**A table of band gap and electron affinity for films with (001) faces**

For 8 films with (001) faces, the band gap and electron affinity were calculated with revPBE in GPAW, and the results are collected below. The crystal structures had been relaxed beforehand with a different method, PBE.

```
crystal	crystal structure	film	band gap (eV)	electron affinity (eV)
BaF2(001)	Pnma	16.0 Å	5.709	0.925
MgSiO3(001)	C2/c	9.9 Å	3.000	2.998
HfTiO4(001)	P2/c	5.1 Å	2.756	3.166
BaSrS2(001)	–	12 Å, Ba at the surface	2.291	1.375
SrPbS2(001)	–	12 Å, Pb at the surface	1.475	3.101
GeSnO4(001)	P2_1/c	10.3 Å	0.981	5.901
SnSe2(001)	Fd-3m	11.1 Å	0.315	5.261
CoSbS(001)	P2_13	8.8 Å	0.177	4.264
```

The electron affinity ranges from 0.925 eV for BaF2(001) up to 5.901 eV for GeSnO4(001). On the whole, the band gap is smaller where the electron affinity is larger, although the rule is not strict. GeSnO4(001) and CoSbS(001) provide a counterexample. The electron affinity of GeSnO4(001) is larger (5.901 eV against 4.264 eV), but the band gap of GeSnO4(001) is larger (0.981 eV against 0.177 eV).